The table below lists the bulk modulus, lattice parameter c and shear modulus of 8 crystals of space group P1 that contain nitrogen, all calculated with PET-MAD-S 1.6 in UPET. Calculations of this kind do not show whether all of these crystals can actually be made, and some of them exist only on paper.

| crystal | bulk modulus (GPa) | c (Å) | shear modulus (GPa) |
|---|---|---|---|
| Zn4Si2GeSnN8 | 180 | 6.440 | 101 |
| Sc3Ga4InN8 | 156 | 6.679 | 65 |
| Mg4SiGe3N8 | 162 | 6.561 | 97 |
| AlIn5SbAs3PN | 64 | 7.178 | 30 |
| Ga6AsP4N | 87 | 6.522 | 54 |
| AlGaB2N4 | 209 | 5.853 | 105 |
| Zn4SiGeSn2N8 | 166 | 6.528 | 87 |
| HfSi4GeN8 | 209 | 5.810 | 93 |

At 7.178 Å, the lattice parameter c of AlIn5SbAs3PN is largest among these crystals, and at 5.810 Å, that of HfSi4GeN8 is smallest. The bulk modulus and the lattice parameter c broadly move in opposite directions. Where the bulk modulus is higher, the lattice parameter c is usually smaller. Comparing Mg4SiGe3N8 with Ga6AsP4N shows a departure from the tendency: Mg4SiGe3N8 has the higher bulk modulus (162 GPa versus 87 GPa) but the larger lattice parameter c (6.561 Å versus 6.522 Å).